### Crystals of space group Cm compared by band gaps

Using GPAW 26.7.0 and WC, the band gaps were calculated for 19 crystals of space group Cm, as listed in the table below. All calculations start from structures that had already been relaxed with PBE. Keep in mind that the mean atomic mass comes straight from the formula, not from the calculations.

| crystal | mean atomic mass (u) | band gap (eV) |
|---|---|---|
| Sc3InO6 | 34.57 | 3.24 |
| Si11Sn | 35.64 | 0.20 |
| Si4Ge | 36.99 | 0.48 |
| YAlGaN3 | 37.94 | 2.35 |
| TaNbAl2O8 | 37.98 | 3.11 |
| Ga2InBN4 | 40.14 | 1.11 |
| InAlN2 | 42.45 | 1.05 |
| AlIn3O6 | 46.74 | 0.81 |
| Al3GaB2As5P | 48.16 | 0.19 |
| Ga2InN3 | 49.38 | 0.58 |
| Ga2InP3 | 57.86 | 0.70 |
| Al2GaIn3AsP5 | 58.16 | 0.83 |
| ScFeBi2O6 | 61.48 | 0.60 |
| Ga3In3AsP5 | 65.29 | 0.39 |
| Al2Ga2SbAs3 | 67.49 | 0.46 |
| W2MoSi5Ge | 75.19 | 0.00 |
| In8SbP7 | 78.57 | 0.00 |
| Ga2InAs3 | 79.84 | 0.00 |
| Ga2InSb3 | 103.26 | 0.00 |

In the series Ga2InN3 0.58 eV, Ga2InP3 0.70 eV, Ga2InAs3 0.00 eV, Ga2InSb3 0.00 eV, only one element changes, moving down its group, but the band gap follows no single direction. Crystals with a larger band gap mostly have a lower mean atomic mass. Al2GaIn3AsP5 and Si11Sn go against this: Al2GaIn3AsP5 has a band gap of 0.83 eV and Si11Sn one of 0.20 eV, but the mean atomic mass is 58.16 u for Al2GaIn3AsP5 and 35.64 u for Si11Sn, so that of Al2GaIn3AsP5 is higher. Splitting the table helps here: 4 crystals contain oxygen, with a mean band gap of 1.94 eV, against 0.56 eV for the others.